Using GPAW 26.7.0 and PBE+D3(BJ), we obtained the substitution energy and gap between filled and empty levels of 13 tellurium-doped crystals, listed in the table that follows.

```
crystal     crystal structure                                                                defect  substitution energy (eV)  gap between filled and empty levels (eV)
ZrHfSnSe6                P3m1                                            Te-doped, cell of 36 atoms                      0.82                                     0.076
GaIn3Se2S2                R3m                                            Te-doped, cell of 32 atoms                      0.65                                     0.545
HfSn4Se3S7                 Cm                                            Te-doped, cell of 30 atoms                      0.57                                     0.329
MoSeS                   P-6m2                                            Te-doped, cell of 24 atoms                      1.10                                     0.644
Mo2SeS3                 P-3m1                                            Te-doped, cell of 36 atoms                      0.81                                     0.179
CdHgBr4                 P-4m2  Te-doped, +0.75% biaxial strain in the (001) plane, cell of 24 atoms                      1.72                                     0.275
ZrHfSe2S2               P-3m1                                            Te-doped, cell of 24 atoms                      1.37                                     0.130
WMoP2Cl2                 P3m1                                            Te-doped, cell of 24 atoms                      1.29                                     0.000
Ga4Se3S                  P3m1                                            Te-doped, cell of 32 atoms                      0.70                                     0.855
GaP               zinc blende                                            Te-doped, cell of 32 atoms                      1.51                                     0.000
SnSeS                    P3m1                                            Te-doped, cell of 36 atoms                      0.64                                     0.257
WS2                  P6_3/mmc                                            Te-doped, cell of 24 atoms                      1.50                                     0.797
BiSe                    P-3m1                                            Te-doped, cell of 36 atoms                      0.32                                     0.000
```

The mean gap between filled and empty levels is 0.467 eV among the 8 entries that contain sulfur and 0.070 eV among those that do not. In this table, the substitution energy shows no clear dependence on the gap between filled and empty levels.

Each defect is neutral, and its energy is defined for atoms exchanged with the pure elements.